### Single layers: minimum direct gap, ionisation energy and electron affinity

The values of minimum direct gap, ionisation energy and electron affinity in the table come from HSE06 calculations in VASP on 6 single layers. Before these calculations, we relax the crystal structures with PBEsol.

```
crystal    minimum direct gap (eV)  ionisation energy (eV)  electron affinity (eV)
CaMgCl4                       7.23                     9.1                    1.93
KF                            6.62                     7.5                    0.85
ScSnSbTe4                     0.73                     5.2                    4.03
LaCl3                         6.74                     9.2                    2.56
MgHgCl4                       4.19                     8.4                    4.27
PbSb2Te4                      1.28                     5.3                    4.18
```

Crystals with a higher ionisation energy mostly have a larger minimum direct gap as well. LaCl3 and CaMgCl4 run against this tendency: LaCl3 has the higher ionisation energy of the two (9.2 eV against 9.1 eV), yet its minimum direct gap, 6.74 eV, is smaller than that of CaMgCl4, 7.23 eV. CaMgCl4 shows the largest minimum direct gap in the table (7.23 eV), while ScSnSbTe4 shows the smallest (0.73 eV). The 3 crystals that contain chlorine have a mean minimum direct gap of 6.05 eV, the others one of 2.88 eV.